Computed values for crystals that contain barium: net spin moments per atom

For 13 crystals that contain barium I ran WC calculations in Quantum ESPRESSO. The table shows the resulting net spin moments per atom. The crystal structures come from a prior r2SCAN relaxation. The average atomic mass is fixed by the formula, so it doesn't depend on the calculations.

| crystal | structure | mean atomic mass (u) | net moment per atom (μB) |
|---|---|---|---|
| Ba2WMoO6 | Fm-3m | 65.0 | 0.140 |
| Ba4TiTa2FeO12 | I4/mmm | 60.3 | 0.210 |
| BaMnSb2 | I4/mmm | 108.9 | 0.000 |
| Ba2MnMoO6 | Fm-3m | 52.2 | 0.476 |
| Ba2NbFeO6 | P4/mmm | 51.9 | 0.426 |
| Ba2VPN4 | P4mm | 51.6 | 0.102 |
| BaFeO3 | cubic perovskite | 48.2 | 0.716 |
| BaSc2FeO6 | R-3 | 37.9 | 0.200 |
| Ba2FeMoO6 | Fm-3m | 52.2 | 0.400 |
| Ba2CoMoO6 | Fm-3m | 52.6 | 0.300 |
| Ba2MnWO6 | Fm-3m | 60.9 | 0.500 |
| Ba2TaFeO6 | P4/mmm | 60.7 | 0.426 |
| Ba2MnTeO6 | Fm-3m | 55.3 | 0.500 |

As far as I can tell, the net spin moment per atom doesn't follow the mean atomic mass here, in either direction.